The table lists maximum shift of a host atom and defect formation energy for 19 point defects in crystals that contain tungsten. All values were calculated with PBEsol in GPAW 26.7.0.

```
crystal    crystal structure                                                                    defect  max. shift of a host atom (Å)  defect formation energy (eV)
WO2F2                      –                                        O vacancy, sheet, cell of 19 atoms                           2.32                           4.3
Rb2WCl6                Fm-3m                                         Rb interstitial, cell of 37 atoms                           1.99                           0.2
WN                   WC type  B interstitial, +1% biaxial strain in the (0001) plane, cell of 37 atoms                           0.76                           3.0
W2MoSi5Ge                 Cm           Si vacancy (next to 3 Ge, 1 Mo, 2 Si and 4 W), cell of 26 atoms                           0.20                           2.6
WSiC2                 P6_3mc                                         Si interstitial, cell of 33 atoms                           0.19                           1.1
Ag2WGeSe6                 R3                                Ag vacancy (site 2 of 2), cell of 29 atoms                           0.15                           0.7
W3Si5Ge                 Fmm2                 Si vacancy (next to 1 Ge, 4 Si and 5 W), cell of 26 atoms                           0.14                           2.7
Cr2WSi6                 C222                                               W vacancy, cell of 35 atoms                           0.14                           2.6
Ti2WSi6                 C222                                               W vacancy, cell of 35 atoms                           0.13                           3.6
WSi2                  P6_222                                               W vacancy, cell of 26 atoms                           0.12                           2.2
WS3                     Imma                                         Li interstitial, cell of 33 atoms                           0.12                          -1.8
W2B                   I4/mcm                                               W vacancy, cell of 23 atoms                           0.11                           2.9
TaNbW2C4                P3m1                        C vacancy (next to 3 Nb and 3 W), cell of 31 atoms                           0.10                           0.6
W3MoSi7Ge               Pmm2                Ge-on-W antisite (next to 1 Ge and 9 Si), cell of 24 atoms                           0.07                           5.0
WSe2                       –                                        W vacancy, sheet, cell of 35 atoms                           0.05                           5.7
WMoSi4                P4/mmm                                       Si-on-Mo antisite, cell of 24 atoms                           0.03                           5.3
RbW2O6                 Fm-3m                                              Rb vacancy, cell of 35 atoms                           0.03                           2.2
WSiGe                   I4mm                                       Si-on-Ge antisite, cell of 27 atoms                           0.03                          -0.6
TaNbW5Mo                 R3m                                        W-on-Ta antisite, cell of 32 atoms                           0.02                           0.2
```

The defect formation energy ranges from -1.8 eV for the Li interstitial in WS3 to 5.7 eV for the W vacancy in WSe2. Sorting these crystals by maximum shift of a host atom gives no clear order in defect formation energy.

Defect energies are for neutral defects. Atoms are taken from or given to the pure elements.